This log entry collects the formation energy and maximum zone-centre phonon frequency without LO shift of 10 crystals of space group Cm, calculated at the MACE-MPA-0 level in MACE.

```
crystal       formation energy (eV/atom)  max. phonon at Γ, no LO shift (cm⁻¹)
ScIn3O6                            -2.15                                   619
ZrTaNb5N7                          -1.07                                   554
Co2NiRuSi8                         -0.41                                   360
W2MoSi5Ge                          -0.34                                   387
Ge2Bi2Se5                          -0.28                                   180
Ga7SbAs7P                          -0.26                                   318
Al2Ga3Sb3As2                       -0.24                                   307
In4Sb2AsP                          -0.14                                   284
Ge2Sb2Te3Se2                       -0.13                                   179
Co2CuPt                             0.01                                   226
```

As a rule, though with exceptions, the maximum zone-centre phonon frequency without LO shift is lower in crystals whose formation energy is higher. An exception is Al2Ga3Sb3As2 against Ge2Bi2Se5. Its formation energy is higher (-0.24 eV/atom against -0.28 eV/atom), yet its maximum zone-centre phonon frequency without LO shift is higher (307 cm⁻¹ against 180 cm⁻¹). The highest formation energy in the table belongs to Co2CuPt (0.01 eV/atom), the lowest formation energy to ScIn3O6 (-2.15 eV/atom).